Elastic constant C13, Debye temperature, shear modulus and elastic constant C12, calculated with MACE-MPA-0 in MACE 0.3.16, for 8 crystals of space group R32. Values are below.

```
crystal     C13 (GPa)  elastic Debye temperature (K)  shear modulus (GPa)  C12 (GPa)
AlGaO3            123                         750.13               116.79        166
Pd5Sn             101                         242.37                36.96        139
LiAgSb2O6          98                         381.32                42.78         92
Sc2TiAlO6          90                         515.74                45.15        180
ZrCdO3             86                         336.86                34.95        127
Ga3InB4O12         83                         602.90                71.14        155
AlGaS3             53                         392.76                33.64         78
AlGaSe3            39                         254.62                23.07         59
```

Where the elastic constant C12 is higher, the shear modulus is mostly higher as well. Pd5Sn and LiAgSb2O6 go against this. Elastic constant C12: 139 GPa for Pd5Sn, 92 GPa for LiAgSb2O6. Shear modulus: 36.96 GPa for Pd5Sn, 42.78 GPa for LiAgSb2O6. So Pd5Sn has the higher elastic constant C12 but the lower shear modulus.

Largest value of shear modulus is for AlGaO3 (116.79 GPa). Smallest is for AlGaSe3 (23.07 GPa). Mean shear modulus for the 5 crystals that contain oxygen: 62.16 GPa. For the rest: 31.22 GPa.